Calculations with SevenNet-l3i5 in SevenNet were carried out for 12 point defects in crystals that contain silicon, and the resulting distance to the site's neighbours and change in volume per atom are collected below.

```
crystal,crystal structure,defect,mean distance to neighbours (Å),change in volume (%)
TiTaW2Si4,Pmm2,25% Zn,2.87,2.6
SiGe3,R-3m,"Bi-doped, +1% biaxial strain in the (0001) plane, cell of 32 atoms",2.73,1.4
Si7Sn5,Cm,14.3% As,2.71,1.5
TiSi2,Fddd,4.17% Ga,2.71,0.8
ZrSi,Pnma,12.5% W,2.70,-3.6
PtSi,Pnma,6.25% Al,2.67,0.2
Si5Ge6Sn,Pmm2,"Al-doped, cell of 24 atoms",2.51,1.2
Si3Ge3Sn2,Cm,25% Ga,2.49,-2.5
Si3Ge,Cmcm,8.33% P,2.44,0.1
ThOs2Si2,I4/mmm,"Ru-doped, cell of 25 atoms",2.42,0.0
MgZnSiO4,Imma,"Cu-doped, cell of 28 atoms",2.11,-0.2
SiGe,P3m1,"B-doped, cell of 32 atoms",2.10,-3.1
```

A general tendency is seen: as the change in volume per atom becomes larger, the distance to the site's neighbours mostly becomes larger too. One departure from this is found for Si3Ge with 8.33% P compared with ZrSi with 12.5% W. The change in volume per atom is larger for Si3Ge with 8.33% P (0.1 % against -3.6 %), but the distance to the site's neighbours is smaller (2.44 Å against 2.70 Å). Values of the distance to the site's neighbours range from 2.10 Å for B-doped SiGe to 2.87 Å for TiTaW2Si4 with 25% Zn.